Electron affinity, ionisation energy, mean nearest-neighbour distance and minimum direct gap: results for sheets that contain zirconium

For 6 sheets that contain zirconium, electron affinity, ionisation energy, mean nearest-neighbour distance and minimum direct gap were calculated with WC using SIESTA 5.4.2. The results are listed below.

| crystal | electron affinity (eV) | ionisation energy (eV) | mean nearest-neighbour distance (Å) | minimum direct gap (eV) |
|---|---|---|---|---|
| ZrSe2 | 5.26 | 5.7 | 2.6909 | 1.1 |
| ZrHfSe2S2 | 5.34 | 5.7 | 2.5848 | 0.5 |
| ZrHfSn2Se8 | 5.37 | 6.0 | 2.6762 | 1.0 |
| ZrHfSn2S8 | 5.43 | 6.6 | 2.5395 | 1.5 |
| ZrSn3S8 | 6.04 | 6.6 | 2.5809 | 1.1 |
| Zr2SnS6 | 6.04 | 6.6 | 2.5715 | 1.1 |

At the top of the minimum direct gap range is ZrHfSn2S8 with 1.5 eV. At the bottom is ZrHfSe2S2 with 0.5 eV. In most pairs of crystals, the one with the higher ionisation energy also has the larger minimum direct gap.

ZrHfSn2Se8 and ZrSe2 run against this tendency. ZrHfSn2Se8 has the higher ionisation energy, 6.0 eV against 5.7 eV, yet its minimum direct gap is smaller: 1.0 eV against 1.1 eV. The 3 entries that contain selenium have an average minimum direct gap of 0.9 eV, compared with 1.2 eV for all other entries.